Crystals that contain mercury and their calculated density and mean nearest-neighbour distance

For 14 crystals that contain mercury, the table gives the density and mean nearest-neighbour distance. These are calculated values, obtained with PBE in VASP 6.6.1. We include the mean atomic mass for reference. It comes from the chemical formula, not from the calculations.

```json
[
  {"crystal": "Zn2BeHg2O5 (C2/m)", "density (g/cm³)": 7.9, "mean nearest-neighbour distance (Å)": 1.93, "mean atomic mass (u)": 62},
  {"crystal": "Hg2Pt2O7 (Fd-3m)", "density (g/cm³)": 10.9, "mean nearest-neighbour distance (Å)": 2.06, "mean atomic mass (u)": 82},
  {"crystal": "Mg2ZnHgO4 (I4mm)", "density (g/cm³)": 6.7, "mean nearest-neighbour distance (Å)": 2.07, "mean atomic mass (u)": 47},
  {"crystal": "Hg2BiI (R3m)", "density (g/cm³)": 7.2, "mean nearest-neighbour distance (Å)": 2.95, "mean atomic mass (u)": 184},
  {"crystal": "CdHg3 (P6_3/mmc)", "density (g/cm³)": 11.3, "mean nearest-neighbour distance (Å)": 3.14, "mean atomic mass (u)": 179},
  {"crystal": "MgHgPb3Te5 (R3m)", "density (g/cm³)": 7.6, "mean nearest-neighbour distance (Å)": 3.14, "mean atomic mass (u)": 148},
  {"crystal": "HgSnPN (P3m1)", "density (g/cm³)": 6.9, "mean nearest-neighbour distance (Å)": 2.26, "mean atomic mass (u)": 91},
  {"crystal": "AuHg (NiAs type)", "density (g/cm³)": 13.8, "mean nearest-neighbour distance (Å)": 2.84, "mean atomic mass (u)": 199},
  {"crystal": "NaHg4As3 (P4/mmm)", "density (g/cm³)": 8.6, "mean nearest-neighbour distance (Å)": 2.82, "mean atomic mass (u)": 131},
  {"crystal": "Zn2Hg2SeS3 (P3m1)", "density (g/cm³)": 6.0, "mean nearest-neighbour distance (Å)": 2.45, "mean atomic mass (u)": 88},
  {"crystal": "HgPb3S4 (R-3m)", "density (g/cm³)": 7.7, "mean nearest-neighbour distance (Å)": 2.93, "mean atomic mass (u)": 119},
  {"crystal": "BaCaHg2O4 (P4/mmm)", "density (g/cm³)": 7.7, "mean nearest-neighbour distance (Å)": 2.38, "mean atomic mass (u)": 80},
  {"crystal": "ZnCdHg3Te4Se (Cm)", "density (g/cm³)": 6.7, "mean nearest-neighbour distance (Å)": 2.74, "mean atomic mass (u)": 137},
  {"crystal": "Be2Hg2SeS3 (P3m1)", "density (g/cm³)": 5.9, "mean nearest-neighbour distance (Å)": 2.29, "mean atomic mass (u)": 74}
]
```

In most of the table, the mean atomic mass grows with the mean nearest-neighbour distance, so that a larger mean nearest-neighbour distance tends to come with a higher mean atomic mass. One exception: MgHgPb3Te5 has a larger mean nearest-neighbour distance than AuHg (3.14 Å against 2.84 Å), while its mean atomic mass is lower (148 u against 199 u). The mean nearest-neighbour distance hardly differs between Hg2BiI (2.95 Å) and HgPb3S4 (2.93 Å). Their mean atomic masses, however, are quite different, 184 u against 119 u.